The table below holds defect formation energy, maximum shift of a host atom and outward shift of the neighbours for 9 point defects in crystals that contain tin. All values were calculated with PET-OMAD-S using UPET.

| crystal | crystal structure | defect | defect formation energy (eV) | max. shift of a host atom (Å) | mean outward shift of neighbours (Å) |
|---|---|---|---|---|---|
| HfSn3S8 | R-3m | Sn-on-S antisite (next to 3 Sn), cell of 24 atoms | 0.774 | 0.41 | 0.01 |
| Si5Ge2SnC4 | Cm | Ge vacancy (next to 4 Si), cell of 23 atoms | 0.521 | 0.70 | −0.27 |
| Si5Sn3 | P3m1 | Si vacancy (site 4 of 5), cell of 31 atoms | −0.315 | 1.94 | −0.49 |
| SiSn | R3m | Sn vacancy (next to 1 Si and 3 Sn), cell of 31 atoms | 0.959 | 0.62 | −0.53 |
| HfSnTe2S2 | Imma | S-on-Sn antisite, cell of 24 atoms | 1.938 | 0.34 | −0.08 |
| NiCuPd4Sn2 | Pmmm | Sn-on-Pd antisite (site 1 of 3), cell of 32 atoms | 1.245 | 0.18 | 0.04 |
| AgSnSe2 | R-3m | Sn vacancy, cell of 27 atoms | 1.188 | 0.19 | 0.17 |
| Si4Ge5Sn | I-4m2 | Sn-on-Si antisite (site 1 of 2), cell of 30 atoms | 0.188 | 0.21 | 0.18 |
| GaCu6Sn | P-6m2 | Ga-on-Cu antisite (site 1 of 2), cell of 24 atoms | 0.116 | 0.10 | 0.04 |

The largest maximum shift of a host atom belongs to the Si vacancy in Si5Sn3 (1.94 Å) and the smallest to the Ga-on-Cu antisite in GaCu6Sn (0.10 Å). Crystals with a larger maximum shift of a host atom mostly have a smaller outward shift of the neighbours.

Exception: the Sn-on-Si antisite in Si4Ge5Sn has the larger maximum shift of a host atom (0.21 Å vs 0.10 Å for the Ga-on-Cu antisite in GaCu6Sn), but its outward shift of the neighbours is larger (0.18 Å vs 0.04 Å). The 4 crystals that contain silicon average 0.87 Å in maximum shift of a host atom. The others average 0.24 Å. Energies are for neutral defects, with atoms taken from or returned to the pure elements.